Films with (010) faces that contain oxygen: mean nearest-neighbour distance and surface energy

The table lists the mean nearest-neighbour distance and surface energy of 9 films with (010) faces that contain oxygen, which we calculate with PET-MAD-S 1.6 in UPET.

```
crystal	crystal structure	film	mean nearest-neighbour distance (Å)	surface energy (J/m²)
Na2SO4(010)	Fddd	4.9 Å	1.7250	0.35
Zr2HfTiO8(010)	Cmmm	10.3 Å	1.9860	1.20
ScIn2Cu3O6(010)	C2/m	9.8 Å	1.8918	1.06
YTaO4(010)	P2/c	16.6 Å	1.9605	0.85
MgZn2CdO4(010)	Amm2	4.0 Å	1.9360	2.91
HfTa2NbO8(010)	Imm2	10.5 Å	1.9634	1.17
TaNbVWO8(010)	Imm2	10.2 Å	1.9304	1.20
Nb2O5(010)	Pmmn	19.3 Å	1.8568	0.77
TiWO4(010)	Cmmm	6.9 Å	1.9280	0.94
```

Where the mean nearest-neighbour distance is larger, the surface energy is usually higher too. YTaO4(010) and ScIn2Cu3O6(010) run against this tendency: YTaO4(010) has the larger mean nearest-neighbour distance of the two (1.9605 Å against 1.8918 Å), yet its surface energy, 0.85 J/m², is lower than that of ScIn2Cu3O6(010), 1.06 J/m². The comparison of HfTa2NbO8(010) with MgZn2CdO4(010) gives a further exception. With 1.9634 Å against 1.9360 Å, HfTa2NbO8(010) has the larger mean nearest-neighbour distance, while its surface energy of 1.17 J/m² is lower than the 2.91 J/m² of MgZn2CdO4(010). Despite a similar mean nearest-neighbour distance, 1.9360 Å for MgZn2CdO4(010) and 1.9280 Å for TiWO4(010), the two differ clearly in the surface energy: 2.91 J/m² against 0.94 J/m². The surface energy ranges from 0.35 J/m² for Na2SO4(010) to 2.91 J/m² for MgZn2CdO4(010).